**Table of Debye temperature and density of states near the Fermi level, crystals of space group P-6m2**

The table holds calculated Debye temperature and density of states near the Fermi level of 14 crystals of space group P-6m2. Method: PBEsol. Program: VASP 6.6.1.

| crystal | elastic Debye temperature (K) | DOS within 0.2 eV of the Fermi level (states/eV per atom) |
|---|---|---|
| NiRh3 | 425 | 1.8 |
| Zr3Hf | 247 | 1.0 |
| Fe2SbTe | 364 | 0.8 |
| InNi3Bi | 274 | 0.6 |
| BaAlSi | 344 | 0.6 |
| TaMoC2 | 607 | 0.5 |
| LaPtSb | 205 | 0.4 |
| Ta2W3C5 | 584 | 0.4 |
| Nb4AlSiN2 | 517 | 0.4 |
| Zn3Pd | 289 | 0.3 |
| NbMo2CN2 | 800 | 0.3 |
| Sn2SbI | 168 | 0.2 |
| Ta2AsP | 422 | 0.2 |
| ZrHfC2 | 559 | 0.1 |

The Debye temperature is highest for NbMo2CN2 (800 K) and lowest for Sn2SbI (168 K). Here the Debye temperature says little about the density of states near the Fermi level. No clear trend is seen. Of the crystals in the table, 4 contain carbon. Mean Debye temperature of this group: 638 K. Mean Debye temperature of the others: 326 K.